**Table of shear modulus, longitudinal speed of sound and minimum optical phonon frequency for crystals that contain fluorine**

Below are the shear modulus, longitudinal speed of sound and minimum optical phonon frequency of 11 crystals that contain fluorine, all calculated with PET-MAD-S 1.6 using UPET 0.3.1.

```
crystal   structure  shear modulus (GPa)  longitudinal speed of sound (km/s)  min. optical phonon at Γ (cm⁻¹)
AgHF2          R-3m                  3.2                               3.385                            114.2
Ba4P2ClF       C2/m                 15.2                               3.410                            −64.1
KClF2          R-3m                  8.4                               3.798                            101.1
CsLuF4         R-3m                 26.5                               3.958                             53.8
LiAgF2           Cm                 16.2                               3.986                             32.3
RbNaF2       P4/mmm                 18.4                               4.294                           −131.4
Na3YF6       P2_1/c                 20.2                               4.555                            −56.0
Sr2NF          R-3m                 41.4                               4.981                            109.0
BaCa2F6        Immm                 30.5                               5.408                            110.4
RbWN2F       P4/mmm                114.3                               6.261                           −547.8
Ca3PF3        Pm-3m                 36.1                               6.356                           −144.3
```

The shear modulus and the longitudinal speed of sound tend to move together in this set: crystals with a higher shear modulus usually have a higher longitudinal speed of sound. CsLuF4 does not follow this: its shear modulus is higher than that of RbNaF2 (26.5 GPa against 18.4 GPa), yet its longitudinal speed of sound is lower (3.958 km/s against 4.294 km/s). In this set, Ca3PF3 has the highest longitudinal speed of sound and AgHF2 the lowest longitudinal speed of sound, with values of 6.356 km/s and 3.385 km/s.

The phonon frequencies follow the usual convention: an imaginary frequency is written as a negative value, and any such value shows that this form of the structure is not stable.